Calculated outward shift of the neighbours and defect formation energy of point defects in crystals that contain gold

This table gives the outward shift of the neighbours and defect formation energy of 18 point defects in crystals that contain gold as calculated with r2SCAN in VASP.

```
crystal   crystal structure                                                             defect  mean outward shift of neighbours (Å)  defect formation energy (eV)
RbIn6Au4              P-6m2                 Au-on-In antisite (11-fold site), cell of 33 atoms                                -0.043                          0.35
YAuSn          half-Heusler                                 Y-on-Au antisite, cell of 24 atoms                                 0.115                          4.51
InAuO2                 R-3m                                In-on-Au antisite, cell of 28 atoms                                 0.096                         -1.02
LuInAu2             Heusler                                       Lu vacancy, cell of 31 atoms                                -0.372                          2.82
InAgAu3                P3m1  In-on-Au antisite (next to 3 Ag, 6 Au and 2 In), cell of 30 atoms                                 0.027                         -0.08
ScAuSi                P-6m2                  Au-on-Sc antisite (site 2 of 2), cell of 24 atoms                                -0.021                          3.22
NaAu2           cubic Laves                                       Na vacancy, cell of 23 atoms                                -0.035                          1.49
AuPd3            Cu3Au type                                       Au vacancy, cell of 31 atoms                                -0.057                          1.61
Nb3Au                 Pm-3n                                       Nb vacancy, cell of 31 atoms                                -0.023                          1.75
MgAu              CsCl type                                Mg-on-Au antisite, cell of 32 atoms                                 0.110                         -0.32
Ga2Au          antifluorite                                Ga-on-Au antisite, cell of 24 atoms                                 0.027                          0.10
ScAuGe               P6_3mc                                Au-on-Sc antisite, cell of 36 atoms                                -0.005                          3.20
AgAu3            Cu3Au type                                       Au vacancy, cell of 31 atoms                                -0.050                          0.55
AuPd                   R-3m                                       Pd vacancy, cell of 31 atoms                                -0.030                          1.05
Li2AuGe               F-43m                                Li-on-Au antisite, cell of 32 atoms                                -0.008                          0.71
Au2Pb           cubic Laves                                       Au vacancy, cell of 23 atoms                                -0.051                          0.56
Li2CdAu             Heusler                                Cd-on-Au antisite, cell of 32 atoms                                 0.067                          0.90
Cu3Au            Cu3Au type                                Cu-on-Au antisite, cell of 32 atoms                                -0.060                          0.17
```

No crystal here exceeds the Y-on-Au antisite in YAuSn in outward shift of the neighbours, which reaches 0.115 Å, and none falls below the Lu vacancy in LuInAu2, which comes to -0.372 Å. In these data the defect formation energy does not follow the outward shift of the neighbours in any evident way.

All defects considered here are neutral. Their energies refer to atoms exchanged with the pure elements.